**Calculated Young's modulus, longitudinal speed of sound and mean nearest-neighbour distance for crystals that contain tellurium**

The table below lists Young's modulus, longitudinal speed of sound and mean nearest-neighbour distance for 17 crystals that contain tellurium. These are calculated values, obtained with PET-MAD-S 1.6+D3(BJ) using UPET 0.3.1.

| crystal | Young's modulus (GPa) | longitudinal speed of sound (km/s) | mean nearest-neighbour distance (Å) |
|---|---|---|---|
| GeSnTe3S (P1) | 31.0 | 2.65 | 2.4494 |
| HgTe (wurtzite) | 35.5 | 2.76 | 2.8251 |
| Hg6Te4SeS (C222) | 32.2 | 2.76 | 2.7129 |
| Mg2CdHg3Te6 (C2) | 28.9 | 2.96 | 2.7980 |
| GeSnTeS3 (P1) | 32.2 | 3.07 | 2.3173 |
| CdTe (wurtzite) | 34.8 | 3.15 | 2.8206 |
| AlCdAgHgTe4 (I-4) | 36.8 | 3.20 | 2.6913 |
| CdTe (P6_222) | 45.1 | 3.23 | 2.8510 |
| In2Ag2TeSe3 (C2) | 30.9 | 3.25 | 2.6285 |
| Sb4TeSe5 (Cm) | 52.6 | 3.27 | 2.8423 |
| Cd2TeSe (Pmn2_1) | 36.7 | 3.28 | 2.6888 |
| Zn5Hg2Te6Se (Imm2) | 54.0 | 3.41 | 2.6080 |
| ZnCd3Te3S (R3m) | 39.5 | 3.42 | 2.5556 |
| Zn2Cd3Te3S2 (R3m) | 34.8 | 3.48 | 2.5591 |
| ZnTe (P6_222) | 79.2 | 3.93 | 2.6747 |
| Al4Cu4Te3SeS4 (P1) | 78.2 | 4.88 | 2.3557 |
| Al2Cu2TeSeS2 (P1) | 79.4 | 4.99 | 2.3415 |

In most cases, a crystal whose Young's modulus is higher also has a longitudinal speed of sound that is higher. HgTe goes against this. Its Young's modulus is higher than that of In2Ag2TeSe3 (35.5 GPa against 30.9 GPa), yet its longitudinal speed of sound is lower (2.76 km/s against 3.25 km/s). The highest longitudinal speed of sound in the table belongs to Al2Cu2TeSeS2 (4.99 km/s), and the lowest to GeSnTe3S (2.65 km/s).